This table summarises the distance to the site's neighbours, change in volume per atom and density of states near the Fermi level of 9 point defects in crystals that contain zirconium. The values are not measured but were calculated with r2SCAN in the unnamed plane-wave code.

| crystal | crystal structure | defect | mean distance to neighbours (Å) | change in volume (%) | DOS within 0.4 eV of the Fermi level (states/eV per atom) |
|---|---|---|---|---|---|
| ZrB2 | P6/mmm | P-doped, cell of 24 atoms | 1.957 | 2.69 | 0.19 |
| ZrHf2Ti2N5 | C2/m | Sn-doped, cell of 30 atoms | 2.216 | 2.13 | 0.33 |
| Zr2Hf3N5 | R-3m | W-doped, cell of 30 atoms | 2.279 | -1.10 | 0.29 |
| Zr3Ta2C5 | R-3m | Na-doped, cell of 30 atoms | 2.422 | 0.14 | 0.19 |
| ZrCo6Ge6 | P6/mmm | Bi-doped, cell of 39 atoms | 2.550 | 2.37 | 0.59 |
| ZrAs | P6_3/mmc | P-doped, cell of 32 atoms | 2.578 | -0.58 | 0.33 |
| ZrTiSi2 | P2_1/m | 12.5% Al | 2.700 | 1.59 | 0.39 |
| ZrTe | WC type | Cl-doped, cell of 36 atoms | 2.881 | -1.00 | 0.35 |
| Zr6In2Co | P-62m | 16.7% Mg | 3.129 | -0.12 | 1.08 |

The distance to the site's neighbours and the density of states near the Fermi level rise together in most cases, though not in every pair of crystals. Na-doped Zr3Ta2C5 departs from this tendency. Its distance to the site's neighbours is larger than that of Sn-doped ZrHf2Ti2N5 (2.422 Å against 2.216 Å), yet its density of states near the Fermi level is lower (0.19 states/eV per atom against 0.33 states/eV per atom).